Listed below are volume per atom, density, lattice parameter b and lattice parameter c of 8 crystals of space group Pnma that contain iridium. All values were calculated with PBEsol using VASP.

```
crystal  volume per atom (Å³)  density (g/cm³)   b (Å)   c (Å)
ZrIrSi                   15.8             10.9  3.9438  7.3701
TiIrSi                   14.3             10.4  3.8449  7.1852
MnIrSi                   13.5             11.3  3.8269  7.1879
NbIrSi                   14.6             11.8  3.7814  7.2625
TaIrSi                   14.6             15.2  3.7796  7.2616
IrGe                     15.5             14.2  3.5614  6.2504
IrSi                     14.0             13.0  3.2425  6.2609
GaIr                     14.7             14.8  2.8950  6.4479
```

- Of all entries, ZrIrSi has the largest lattice parameter b (3.9438 Å) and GaIr the smallest (2.8950 Å).
- As a rule, though not in every case, the crystals with a larger lattice parameter b have a lower density.
- An exception is TaIrSi. Its lattice parameter b, 3.7796 Å, is larger than that of IrSi, 3.2425 Å, but its density, 15.2 g/cm³, is higher than the 13.0 g/cm³ of IrSi.
- NbIrSi and TaIrSi match in lattice parameter b (3.7814 Å against 3.7796 Å) but not in density (11.8 g/cm³ against 15.2 g/cm³).